### Calculated density and lattice parameter a for crystals of space group Pm-3m that contain iron

We calculated density and lattice parameter a for 9 crystals of space group Pm-3m that contain iron. The runs used PBE in VASP 6.6.1. Results are in the table. Mean atomic mass is included for reference. It is derived from the formula alone.

```
crystal,mean atomic mass (u),density (g/cm³),a (Å)
Fe3N2,39,6.26,3.7306
Fe3PdC,57,8.88,3.7674
AlFe3B,41,6.31,3.7807
AlFe4,50,5.29,4.2831
MgFe3O,42,3.85,4.4771
NbFe3Sn,76,6.23,4.6584
Li3FeSb,40,2.60,5.0214
CsSc3Fe,65,4.00,5.1222
Na3FeSb,49,2.02,5.8781
```

The lattice parameter a of Na3FeSb is the largest in the set (5.8781 Å). The lattice parameter a of Fe3N2 is the smallest (3.7306 Å). Crystals with a larger lattice parameter a mostly have a lower density. Compare Fe3PdC and Fe3N2. Lattice parameter a: 3.7674 Å and 3.7306 Å. Density: 8.88 g/cm³ and 6.26 g/cm³. So Fe3PdC has the larger lattice parameter a but the higher density.